### Density of states near the Fermi level and work function for a set of films with (110) faces

We calculate the density of states near the Fermi level and work function of 13 films with (110) faces with PBE, using Quantum ESPRESSO, and collect the values in the table below. The crystal structures come from an earlier relaxation with PBEsol.

| crystal | crystal structure | film | DOS within 0.2 eV of the Fermi level (states/eV per atom) | work function (eV) |
|---|---|---|---|---|
| CdPtPb(110) | half-Heusler | 11.5 Å | 0.51 | 4.24 |
| HfTiCN(110) | P4/mmm | 8.9 Å | 0.26 | 3.16 |
| LuTiN2(110) | P4/mmm | 8.9 Å | 0.23 | 2.20 |
| CoPt(110) | – | 11 Å, Pt at the surface | 1.26 | 5.11 |
| Rh4Ru(110) | – | 13 Å, Ru at the surface | 1.47 | 4.50 |
| ZnCo2Ge(110) | Heusler | 8.0 Å | 0.80 | 4.84 |
| Ti(110) | fcc | 18.6 Å | 1.61 | 3.36 |
| Co(110) | fcc | 11.0 Å | 1.14 | 4.45 |
| HfN(110) | rock salt | 9.5 Å | 0.41 | 3.55 |
| Li(110) | – | 11 Å, Li at the surface | 0.52 | 2.96 |
| Ti6HgSn3Pb2(110) | – | 7 Å, Pb at the surface | 0.91 | 3.99 |
| ZrN(110) | rock salt | 9.6 Å | 0.35 | 2.80 |
| LaIrP(110) | I4_1md | 4.4 Å | 0.58 | 2.89 |

Where the density of states near the Fermi level is higher, the work function is mostly larger too. An exception is Ti(110): its density of states near the Fermi level of 1.61 states/eV per atom is higher than that of ZnCo2Ge(110) (0.80 states/eV per atom), while its work function of 3.36 eV is smaller than that of ZnCo2Ge(110) (4.84 eV). The same happens for LaIrP(110) and HfN(110). Here LaIrP(110) has the higher density of states near the Fermi level of the two, 0.58 states/eV per atom against 0.41 states/eV per atom for HfN(110), and yet its work function is smaller, at 2.89 eV compared with 3.55 eV.